Mean nearest-neighbour distance and density for a set of crystals of space group I4/m

Below are 9 crystals of space group I4/m. Their mean nearest-neighbour distance and density come from SevenNet-0 calculations run in SevenNet. The mean atomic mass is not a calculated result. It follows directly from the formula.

\begin{tabular}{lrrr}
\hline
crystal & mean nearest-neighbour distance (Å) & density (g/cm³) & mean atomic mass (u) \\
\hline
Ca2CoReO6 & 2.03 & 5.841 & 42.13 \\
Ca2TiSnO6 & 2.07 & 4.653 & 34.27 \\
Sr2NiTeO6 & 2.10 & 5.921 & 45.75 \\
Sr2TiRuO6 & 2.11 & 5.643 & 42.02 \\
TiSnPb2O6 & 2.13 & 8.494 & 67.70 \\
Sr2ZrTaO6 & 2.17 & 6.481 & 54.34 \\
Ba2CaWO6 & 2.18 & 6.376 & 59.46 \\
NbNi4 & 2.50 & 9.057 & 65.54 \\
Pt4Ir & 2.77 & 20.795 & 194.51 \\
\hline
\end{tabular}

As a tendency, the crystals with the higher densities are also those with the larger mean nearest-neighbour distances, with some exceptions. One case against the tendency: TiSnPb2O6 has a density of 8.494 g/cm³ and Ba2CaWO6 one of 6.376 g/cm³, but the mean nearest-neighbour distance of TiSnPb2O6 (2.13 Å) is smaller than that of Ba2CaWO6 (2.18 Å). Of the crystals in the table, Pt4Ir has the largest mean nearest-neighbour distance, 2.77 Å, and Ca2CoReO6 the smallest, 2.03 Å.